Formation energy and mean nearest-neighbour distance of crystals of space group I4mm

This table holds calculated formation energy and mean nearest-neighbour distance for 12 crystals of space group I4mm. The method was PBE, run in VASP. Mean atomic mass comes from the chemical formula alone. No calculation was needed for it.

| crystal | mean atomic mass (u) | formation energy (eV/atom) | mean nearest-neighbour distance (Å) |
|---|---|---|---|
| Ge4PbTe3Se2 | 103.8 | -0.15 | 2.78 |
| VMoSe5 | 77.4 | -0.06 | 2.34 |
| EuFe2AsP | 73.9 | -0.77 | 2.41 |
| LaRhSi3 | 65.2 | -0.84 | 2.55 |
| AlCuRu | 63.9 | -0.17 | 2.56 |
| SrTi2PbO6 | 48.7 | -2.74 | 2.03 |
| VMoS5 | 43.9 | -0.23 | 2.21 |
| Sr2CaZr2O7 | 42.5 | -3.17 | 2.18 |
| SrCaMoO4 | 41.1 | -2.49 | 2.10 |
| YAlPdO4 | 40.9 | -2.02 | 2.01 |
| CaYGaO4 | 37.5 | -2.70 | 2.04 |
| VMoO5 | 32.4 | -2.05 | 1.82 |

The largest mean nearest-neighbour distance belongs to Ge4PbTe3Se2, with 2.78 Å. The smallest mean nearest-neighbour distance belongs to VMoO5, with 1.82 Å. Crystals with a higher mean atomic mass tend to have a larger mean nearest-neighbour distance as well. The rule is not strict.

VMoSe5 and AlCuRu break the pattern. With 77.4 u against 63.9 u, VMoSe5 has the higher mean atomic mass. Its mean nearest-neighbour distance of 2.34 Å is smaller than the 2.56 Å of AlCuRu. SrTi2PbO6 and Sr2CaZr2O7 also break the pattern. SrTi2PbO6 has the higher mean atomic mass, at 48.7 u against 42.5 u. Yet its mean nearest-neighbour distance is smaller: 2.03 Å against 2.18 Å. Going down a group gives a clean trend here: VMoO5 1.82 Å, VMoS5 2.21 Å, VMoSe5 2.34 Å. The mean nearest-neighbour distance increases each time.